Maximum gap near the Fermi level and change in volume per atom for point defects in crystals that contain copper

We calculated the maximum gap near the Fermi level and change in volume per atom of 9 point defects in crystals that contain copper at the r2SCAN level with GPAW. The values are listed in the table below.

| crystal | crystal structure | defect | max. gap near the Fermi level (eV) | change in volume (%) |
|---|---|---|---|---|
| CdCu2SnTe4 | I-42m | 25% S | 0.373 | −8.1 |
| Cu2O | Pn-3m | 25% N | 0.991 | −1.0 |
| VCu3Se4 | P-43m | 6.25% As | 0.817 | 0.1 |
| ScCuSe2 | I-42d | 25% Cd | 1.524 | 0.3 |
| AlCuSeS | R3m | 14.3% Pt | 0.428 | 0.5 |
| SrCu2O2 | I4_1/amd | 25% N | 1.357 | 1.2 |
| HfCu2Te3 | C2/m | Ag-doped, cell of 24 atoms | 0.287 | 1.5 |
| CdCu2SnO4 | C2/m | 25% Zn | 0.395 | 2.3 |
| GaCuSe2 | I-42d | 12.5% Mg | 0.483 | 2.8 |

The data do not reveal any clear connection between the maximum gap near the Fermi level and the change in volume per atom. ScCuSe2 with 25% Cd shows the largest maximum gap near the Fermi level of all entries, 1.524 eV. At the other end of the range lies Ag-doped HfCu2Te3, with 0.287 eV.